### Lattice parameter c, volume per atom and band gap of crystals of space group R3m that contain chlorine

This table covers 6 crystals of space group R3m that contain chlorine. For each one it gives the lattice parameter c, volume per atom and band gap. We calculated these with rev-vdW-DF2, using Quantum ESPRESSO.

```json
[
  {"crystal": "CuBiNCl", "c (Å)": 19.57, "volume per atom (Å³)": 17.65, "band gap (eV)": 0.316},
  {"crystal": "Tl2GeI3Cl3", "c (Å)": 17.54, "volume per atom (Å³)": 32.64, "band gap (eV)": 0.000},
  {"crystal": "PdBrCl", "c (Å)": 16.66, "volume per atom (Å³)": 22.38, "band gap (eV)": 0.000},
  {"crystal": "AgBiNCl", "c (Å)": 20.54, "volume per atom (Å³)": 19.61, "band gap (eV)": 0.733},
  {"crystal": "InTlGeI3Cl3", "c (Å)": 17.51, "volume per atom (Å³)": 32.61, "band gap (eV)": 0.000},
  {"crystal": "AuBiNCl", "c (Å)": 18.59, "volume per atom (Å³)": 19.80, "band gap (eV)": 0.192}
]
```

There is a trend in the table. Crystals with a larger volume per atom tend to have a smaller band gap. AgBiNCl does not fit the trend when compared with CuBiNCl. It has the larger volume per atom of the two (19.61 Å³ and 17.65 Å³). However, its band gap is larger (0.733 eV and 0.316 eV).